I calculated the band gaps of 13 crystals of three elements with HSE06 in VASP. The results are in the table. Structure relaxation was done earlier, with PBE. For completeness: the mean atomic mass is derived from the formula alone.

\begin{tabular}{lrr}
\hline
crystal & band gap (eV) & mean atomic mass (u) \\
\hline
HfPbS3 (Pnma) & 2.291 & 96.37 \\
AlIn2P3 (I-4m2) & 1.973 & 58.26 \\
Na3ICl2 (P-3m1) & 4.024 & 44.46 \\
Mg2SiO4 (I4/mmm) & 5.178 & 20.10 \\
AlGa5As6 (P31m) & 1.265 & 68.76 \\
Rb2SnF6 (P-3m1) & 7.560 & 44.85 \\
NaNbO3 (cubic perovskite) & 2.825 & 32.78 \\
MgSO4 (Cmcm) & 7.469 & 20.06 \\
TiGeO3 (cubic perovskite) & 3.167 & 33.70 \\
K2CuAs (Cmcm) & 1.726 & 54.17 \\
Si5GeSn2 (Cmm2) & 0.712 & 56.31 \\
HfSiO4 (F-43m) & 6.308 & 45.10 \\
Sc3TlC (Pm-3m) & 0.000 & 70.25 \\
\hline
\end{tabular}

Rb2SnF6 has the largest band gap in the table (7.560 eV). The smallest band gap belongs to Sc3TlC (0.000 eV). In most cases, the crystal with the higher mean atomic mass has the smaller band gap.

HfPbS3 and Si5GeSn2 go against this. The mean atomic mass of HfPbS3 is higher (96.37 u against 56.31 u), but its band gap is larger (2.291 eV against 0.712 eV). A further exception is HfSiO4 compared with NaNbO3. HfSiO4 has the higher mean atomic mass (45.10 u versus 32.78 u), while its band gap of 6.308 eV is larger than that of NaNbO3, which is 2.825 eV. With mean atomic masses of 44.46 u and 44.85 u, Na3ICl2 and Rb2SnF6 are close in mean atomic mass, yet their band gaps of 4.024 eV and 7.560 eV are not. Split the table by whether the crystals contain oxygen: the 5 that do average 4.989 eV in band gap, the others 2.444 eV.